Crystals of two elements: elastic constant C44 and volume per atom

The table lists 13 crystals of two elements. For each, it gives the elastic constant C44 and volume per atom. All values were calculated with PBEsol in VASP.

| crystal | structure | C44 (GPa) | volume per atom (Å³) |
|---|---|---|---|
| SO3 | R-3c | 287 | 7.8 |
| TiRh7 | Fm-3m | 206 | 13.6 |
| CO2 | P4_32_12 | 194 | 7.6 |
| TaSi2 | P6_222 | 141 | 14.3 |
| MoN | WC type | 134 | 9.9 |
| PtW3 | Pm-3n | 68 | 15.5 |
| GaF3 | R-3c | 66 | 11.7 |
| WO3 | P4/nmm | 61 | 13.9 |
| CaPd2 | cubic Laves | 53 | 18.3 |
| Si5Sn3 | P-4m2 | 51 | 25.0 |
| LaMg3 | Fm-3m | 38 | 25.6 |
| AgMo3 | Pm-3n | 38 | 15.5 |
| LaAu | CsCl type | 21 | 25.6 |

Among these crystals, SO3 has the highest elastic constant C44. LaAu has the lowest one. The elastic constant C44 and the volume per atom tend to move in opposite directions. A higher elastic constant C44 usually comes with a smaller volume per atom.

TaSi2 and GaF3 break this trend. TaSi2 has the higher elastic constant C44 of the two, 141 GPa against 66 GPa. Yet its volume per atom is larger: 14.3 Å³ against 11.7 Å³. TiRh7 and MoN likewise go against the tendency. The elastic constant C44 of TiRh7 is 206 GPa, and that of MoN is 134 GPa. The higher elastic constant C44 belongs to TiRh7. Even so, TiRh7 has the larger volume per atom. Its value is 13.6 Å³, compared with 9.9 Å³ for MoN.